# Table of density, volume per atom and formation energy for crystals that contain gallium

For 11 crystals that contain gallium, we calculated the density, volume per atom and formation energy with MACE-MPA-0 in MACE, and the results are listed in the table. The mean atomic mass in the table is not a calculated result. It follows directly from the chemical formula.

| crystal | density (g/cm³) | volume per atom (Å³) | formation energy (eV/atom) | mean atomic mass (u) |
|---|---|---|---|---|
| Ga6Sb3AsP2 (P31m) | 4.92 | 25.88 | -0.2284 | 76.7 |
| Ga3In4As7 (R3m) | 5.20 | 27.20 | -0.2644 | 85.2 |
| Ga2InN3 (C222_1) | 6.32 | 12.97 | -0.3083 | 49.4 |
| Al4GaSb2AsP2 (C2) | 3.78 | 24.50 | -0.3367 | 55.8 |
| ScNbGa2 (P4/mmm) | 6.60 | 17.45 | -0.4178 | 69.3 |
| GaAlAs2 (Ima2) | 4.35 | 23.54 | -0.4210 | 61.6 |
| GaInS2 (R3m) | 4.56 | 22.64 | -0.4448 | 62.2 |
| GaS (I4/mcm) | 3.92 | 21.56 | -0.4793 | 50.9 |
| AlGaSe3 (R-3c) | 4.89 | 22.67 | -0.5360 | 66.7 |
| ScGaBN3 (P3m1) | 4.40 | 10.54 | -0.6713 | 27.9 |
| GaCuSi2O6 (R3) | 5.06 | 9.36 | -2.0821 | 28.5 |

In most cases, going to a crystal with a larger volume per atom also brings a higher formation energy. AlGaSe3 and Ga2InN3 run against this: AlGaSe3 has the larger volume per atom (22.67 Å³ against 12.97 Å³), yet its formation energy is lower (-0.5360 eV/atom against -0.3083 eV/atom). The formation energy runs from -2.0821 eV/atom for GaCuSi2O6 up to -0.2284 eV/atom for Ga6Sb3AsP2.